Here are calculated values for 16 crystals that contain titanium, covering mean nearest-neighbour distance, formation energy and density, obtained with LDA using SIESTA 5.4.2. Unlike the other columns, the mean atomic mass is simply worked out from the formula.

| crystal | mean nearest-neighbour distance (Å) | formation energy (eV/atom) | density (g/cm³) | mean atomic mass (u) |
|---|---|---|---|---|
| TiSi2 (Fddd) | 2.5095 | -0.68 | 4.2 | 34.7 |
| Ti4CN3 (Cmmm) | 2.0954 | -2.09 | 5.5 | 30.7 |
| TiAl9Ni2Pt3 (R3) | 2.4731 | -0.62 | 7.2 | 66.2 |
| TiNbSeS3 (P3m1) | 2.4490 | -1.36 | 4.7 | 52.7 |
| Ti3TaTe8 (P-3m1) | 2.7395 | -0.64 | 7.5 | 112.1 |
| HfTiTe2Se2 (P2/m) | 2.6382 | -1.03 | 7.3 | 106.6 |
| Ti2Mo2CN (I-4m2) | 2.0117 | -0.84 | 7.1 | 52.3 |
| Ti2Ag (I4/mmm) | 2.7728 | -0.10 | 7.0 | 67.9 |
| TiPt (CsCl type) | 2.6966 | -0.82 | 13.4 | 121.5 |
| TiSnSe4 (P2_1/m) | 2.5869 | -0.74 | 5.7 | 80.4 |
| Ti5Nb2N7 (C2/m) | 2.0895 | -2.20 | 6.5 | 37.4 |
| TiPdSiGe (Pmn2_1) | 2.5216 | -0.50 | 7.3 | 63.8 |
| TiTaCN (R3m) | 2.1367 | -1.49 | 10.6 | 63.7 |
| TiMoGe (R3m) | 2.5410 | 0.07 | 7.1 | 72.1 |
| TiMo3Te8 (P-6m2) | 2.7262 | -0.31 | 7.6 | 113.0 |
| HfTiW2Mo2 (Imm2) | 2.7569 | -0.05 | 12.9 | 131.0 |

Crystals with a higher formation energy tend to have a larger mean nearest-neighbour distance as well, though the trend is not strict. This does not hold for TiAl9Ni2Pt3 and HfTiTe2Se2: the formation energy of TiAl9Ni2Pt3 is higher (-0.62 eV/atom compared with -1.03 eV/atom), but its mean nearest-neighbour distance is smaller, 2.4731 Å against 2.6382 Å. TiMoGe and Ti3TaTe8 also go against the trend: TiMoGe has the higher formation energy (0.07 eV/atom against -0.64 eV/atom), yet its mean nearest-neighbour distance is smaller, at 2.5410 Å compared with 2.7395 Å for Ti3TaTe8. Splitting the table, the 4 crystals that contain nitrogen come to a mean formation energy of -1.66 eV/atom, and the others to -0.57 eV/atom. The volumes from LDA are generally a little smaller than measured ones, and the densities correspondingly a little too high.